Each of the 9 crystals that contain sulfur in this table has its band gap, density and mean nearest-neighbour distance from an r2SCAN+rVV10 calculation run in VASP. Whether every crystal here can actually be made is a question these calculations cannot answer, and some are known only on paper.

| crystal | band gap (eV) | density (g/cm³) | mean nearest-neighbour distance (Å) |
|---|---|---|---|
| NbWSe2S2 (P3m1) | 0.0 | 6.85 | 2.4865 |
| TaSn2Se4S2 (P3m1) | 0.0 | 6.15 | 2.6149 |
| VWS4 (P-6m2) | 0.0 | 5.63 | 2.3805 |
| VMoSe2S2 (P-6m2) | 0.2 | 5.30 | 2.4454 |
| Sc4GeTe6S (P-3m1) | 0.3 | 5.20 | 2.8513 |
| AlAgSb2S5 (P3m1) | 0.0 | 4.78 | 2.5824 |
| CdSe4S (Pmn2_1) | 0.8 | 3.98 | 2.3516 |
| SO2 (Aea2) | 2.8 | 2.15 | 1.4392 |
| Na2S (antifluorite) | 3.1 | 1.89 | 2.8112 |

As a rule, though not without exceptions, the band gap is smaller where the density is higher. One pair that goes against it is VMoSe2S2 and AlAgSb2S5. Although VMoSe2S2 has the higher density, 5.30 g/cm³ compared with 4.78 g/cm³, its band gap of 0.2 eV is larger than the 0.0 eV of AlAgSb2S5.